Calculations with HSE06+D3, run in VASP 6.6.1, supply the band gap and mean nearest-neighbour distance of the 15 crystals of space group Pnma in the table.

```
crystal  band gap (eV)  mean nearest-neighbour distance (Å)
N2O               7.61                                1.145
CO                7.57                                1.132
H4CN2O            6.91                                1.074
PbH3F             5.63                                1.841
HgCl2             4.35                                2.293
H4SeCN2           4.23                                1.160
SeC               4.19                                1.659
TeH4CN2           3.68                                1.188
HgS               2.70                                2.356
HgO               2.59                                2.029
HgSe              2.05                                2.482
Sb2S3             1.86                                2.485
Te2C              1.59                                1.898
Sb2Se3            1.42                                2.623
As2Se3            1.30                                2.411
```

Crystals with a larger mean nearest-neighbour distance tend to have a smaller band gap. One exception involves HgCl2 and TeH4CN2. Although HgCl2 has the larger mean nearest-neighbour distance, with 2.293 Å against 1.188 Å, its band gap of 4.35 eV is larger than that of TeH4CN2, 3.68 eV. Of all entries, Sb2Se3 shows the largest mean nearest-neighbour distance (2.623 Å), while H4CN2O shows the smallest (1.074 Å).

The calculations say nothing about whether each of these crystals can be made, and some remain purely on paper.